## Point defects in crystals that contain oxygen compared by maximum gap near the Fermi level and maximum atomic spin moment

We ran PBEsol+U calculations in SIESTA for 8 point defects in crystals that contain oxygen, and the table gives their maximum gap near the Fermi level and maximum atomic spin moment. Structural relaxation was done beforehand, with r2SCAN.

```
crystal	crystal structure	defect	max. gap near the Fermi level (eV)	max. spin moment of an atom (μB)
MgZn2O3	Imm2	10% Mn	0.969	4.5
Mg6NiO8	Fm-3m	Li interstitial, cell of 61 atoms	1.035	1.0
BaCu2O2	I4_1/amd	P-doped, cell of 30 atoms	1.135	0.4
CuScO2	P6_3/mmc	P-doped, cell of 32 atoms	1.840	0.4
Ba2LaTaO6	R-3	Mo-doped, cell of 40 atoms	2.336	0.7
TiO2	Pbcn	25% Ga	2.378	0.4
MnH4Cl2O2	C2/m	S-doped, cell of 36 atoms	2.598	4.7
NiCO3	R-3c	O interstitial, cell of 41 atoms	2.702	1.8
```

The O interstitial in NiCO3 tops the table in maximum gap near the Fermi level with 2.702 eV, while MgZn2O3 with 10% Mn comes last with 0.969 eV. The maximum gaps near the Fermi level do not follow the maximum atomic spin moments in any recognisable pattern.